The table lists the maximum shift of a host atom and outward shift of the neighbours of 15 scandium vacancies, calculated at the SevenNet-l3i5 level with SevenNet.

<table>
<tr><th>crystal</th><th>crystal structure</th><th>defect</th><th>max. shift of a host atom (Å)</th><th>mean outward shift of neighbours (Å)</th></tr>
<tr><td>Sc2P3H3O9</td><td>P6_3/m</td><td>Sc vacancy, cell of 33 atoms</td><td>0.885</td><td>0.51</td></tr>
<tr><td>ScInCu2O4</td><td>P-3m1</td><td>Sc vacancy, cell of 31 atoms</td><td>0.277</td><td>0.23</td></tr>
<tr><td>Y2Sc2InN5</td><td>R-3m</td><td>Sc vacancy, cell of 29 atoms</td><td>0.214</td><td>0.20</td></tr>
<tr><td>YSc4N5</td><td>C2/m</td><td>Sc vacancy (site 2 of 2), cell of 29 atoms</td><td>0.244</td><td>0.18</td></tr>
<tr><td>Sc5InN6</td><td>P-3m1</td><td>Sc vacancy (site 1 of 3), cell of 35 atoms</td><td>0.169</td><td>0.16</td></tr>
<tr><td>ScGa2InO6</td><td>R3</td><td>Sc vacancy, cell of 39 atoms</td><td>0.384</td><td>0.15</td></tr>
<tr><td>YScInN3</td><td>P3m1</td><td>Sc vacancy, cell of 23 atoms</td><td>0.150</td><td>0.14</td></tr>
<tr><td>Sc5GaN6</td><td>P-3m1</td><td>Sc vacancy (site 3 of 3), cell of 47 atoms</td><td>0.130</td><td>0.13</td></tr>
<tr><td>Sc4AlInN6</td><td>Cm</td><td>Sc vacancy (site 2 of 4), cell of 35 atoms</td><td>0.156</td><td>0.13</td></tr>
<tr><td>Sc3Al2InN6</td><td>P3m1</td><td>Sc vacancy (site 3 of 3), cell of 47 atoms</td><td>0.117</td><td>0.11</td></tr>
<tr><td>Sc3ZrN4</td><td>Pm-3m</td><td>Sc vacancy, cell of 31 atoms</td><td>0.131</td><td>0.11</td></tr>
<tr><td>ScPd6Sb</td><td>P4/mmm</td><td>Sc vacancy, cell of 31 atoms</td><td>0.032</td><td>0.00</td></tr>
<tr><td>ScAu3</td><td>P6_3/mmc</td><td>Sc vacancy, cell of 23 atoms</td><td>0.044</td><td>-0.01</td></tr>
<tr><td>ScNiSb</td><td>half-Heusler</td><td>Sc vacancy, cell of 23 atoms</td><td>0.032</td><td>-0.01</td></tr>
<tr><td>ScTaFeCo</td><td>P4mm</td><td>Sc vacancy, cell of 31 atoms</td><td>0.221</td><td>-0.04</td></tr>
</table>

Among the crystals considered, the Sc vacancy in Sc2P3H3O9 has the largest outward shift of the neighbours (0.51 Å), while the Sc vacancy in ScTaFeCo has the smallest (-0.04 Å). The maximum shift of a host atom generally follows the outward shift of the neighbours, being larger in crystals whose outward shift of the neighbours is larger. One departure from the trend concerns the Sc vacancy in Sc5GaN6 and the Sc vacancy in ScTaFeCo: the outward shift of the neighbours of the Sc vacancy in Sc5GaN6 is larger (0.13 Å versus -0.04 Å), yet its maximum shift of a host atom (0.130 Å) is smaller than that of the Sc vacancy in ScTaFeCo (0.221 Å). For the 3 entries that contain oxygen, the mean outward shift of the neighbours amounts to 0.30 Å, as against 0.09 Å for the rest.